# Calculated work function, density of states near the Fermi level and surface energy for films that contain carbon

This table contains calculated values of work function, density of states near the Fermi level and surface energy for 14 films that contain carbon. The calculations used PBEsol and were carried out in GPAW.

| crystal | crystal structure | film | work function (eV) | DOS within 0.2 eV of the Fermi level (states/eV per atom) | surface energy (J/m²) |
|---|---|---|---|---|---|
| Ti2SiC(100) | Imm2 | 4.4 Å | 4.3 | 0.9 | 2.305 |
| Ta2C(10-10) | CdI2 type | 10.7 Å | 3.7 | 0.7 | 3.939 |
| Zr3CN(0001) | R-3 | 21.1 Å | 4.7 | 0.7 | 2.974 |
| ZrHf3CN(010) | Amm2 | 15.1 Å | 3.5 | 0.6 | 2.292 |
| Nb2CS(11-20) | P6_3/mmc | 8.2 Å | 4.1 | 0.5 | 2.221 |
| Nb2C(100) | Pnma | 21.7 Å | 3.3 | 0.5 | 3.436 |
| Ti5VC6(010) | C2/m | 9.0 Å | 3.7 | 0.4 | 3.872 |
| SiC(010) | Cm | 7.4 Å | 5.0 | 0.4 | 1.256 |
| TaNb2C3(10-10) | P-3m1 | 5.4 Å | 4.1 | 0.4 | 3.542 |
| TaC(001) | rock salt | 6.7 Å | 3.6 | 0.3 | 1.844 |
| TiTaNbC3(010) | Imm2 | 8.8 Å | 3.7 | 0.2 | 1.750 |
| Hf2CN(010) | Pmmn | 6.8 Å | 2.9 | 0.2 | 1.833 |
| ZrHf2C3(010) | Immm | 6.9 Å | 4.0 | 0.2 | 1.950 |
| Si3GeC2(11-20) | P3m1 | 9.8 Å | 4.5 | 0.1 | 0.832 |

The largest value of surface energy is found for Ta2C(10-10), the smallest for Si3GeC2(11-20). The two values are 3.939 J/m² and 0.832 J/m². The data show a tendency for a higher density of states near the Fermi level to go with a higher surface energy. The tendency does not hold for Ti2SiC(100) compared with Ti5VC6(010). Although the density of states near the Fermi level of Ti2SiC(100) is higher (0.9 states/eV per atom against 0.4 states/eV per atom), its surface energy, 2.305 J/m², is lower than the 3.872 J/m² of Ti5VC6(010). The 3 crystals that contain silicon have a mean surface energy of 1.464 J/m². The others have a mean of 2.696 J/m².